### Table of ionisation energy, electron affinity and band gap for films with (010) faces

For 18 films with (010) faces, the ionisation energy, electron affinity and band gap were calculated with HSE06 in VASP and collected in the table below. Structural relaxation had been carried out earlier with a different method, PBE.

```
crystal          crystal structure             film  ionisation energy (eV)  electron affinity (eV)  band gap (eV)
YSc2N3(010)                   Immm            7.0 Å                    3.91                   2.660          1.246
Sc2BiN3(010)                  Immm            4.8 Å                    4.15                   1.419          2.735
In3SbP2(010)                  Imm2           13.1 Å                    4.97                   3.957          1.014
Si4GeSn(010)                  Imm2  6.1 Å, H-capped                    5.01                   3.209          1.804
AlGaIn2Sb4(010)                 Cm           11.4 Å                    5.02                   3.840          1.177
Ge5Te3SeS(010)                  Cm            6.2 Å                    5.28                   4.161          1.121
AlIn4As5(010)                   Cm            6.5 Å                    5.42                   4.319          1.097
SnS(010)                      Pnma            8.0 Å                    5.47                   3.862          1.613
Si3Ge(010)                  P2_1/m  5.8 Å, H-capped                    5.61                   2.765          2.842
AlIn2AsP2(010)                Imm2           12.4 Å                    5.61                   3.676          1.934
Al4InAs2P3(010)                 Cm            8.0 Å                    5.96                   3.908          2.054
MgMnS2(010)                     Cm            7.3 Å                    6.19                   3.691          2.498
BiSeI(010)                    Pnma            4.2 Å                    6.57                   3.787          2.780
ZrSiN2O(010)                    Cc            5.7 Å                    7.02                   3.339          3.679
TiO2(010)                     Pnma            9.4 Å                    8.39                   3.978          4.417
SiGeO4(010)               P2_12_12            7.0 Å                    8.52                   4.044          4.471
GeSnO4(010)                   Cmmm           13.3 Å                    8.58                   6.353          2.231
HfTiO4(010)                 P2_1/m            3.6 Å                    8.89                   3.463          5.427
```

A larger band gap mostly went together with a higher ionisation energy. Not every crystal followed this tendency. Sc2BiN3(010), with a band gap of 2.735 eV, had a larger band gap than SnS(010) (1.613 eV), yet its ionisation energy of 4.15 eV was lower than the 5.47 eV of SnS(010).

Another exception was found for Si3Ge(010) and GeSnO4(010). Although Si3Ge(010) had the larger band gap, at 2.842 eV compared with 2.231 eV for GeSnO4(010), its ionisation energy (5.61 eV) was lower than that of GeSnO4(010) (8.58 eV). The 5 crystals that contain oxygen had a mean band gap of 4.045 eV, the others a mean of 1.840 eV. For Sc2BiN3(010) the band gap came to 2.735 eV and for BiSeI(010) to 2.780 eV, almost the same, yet the ionisation energy was 4.15 eV for Sc2BiN3(010) and 6.57 eV for BiSeI(010).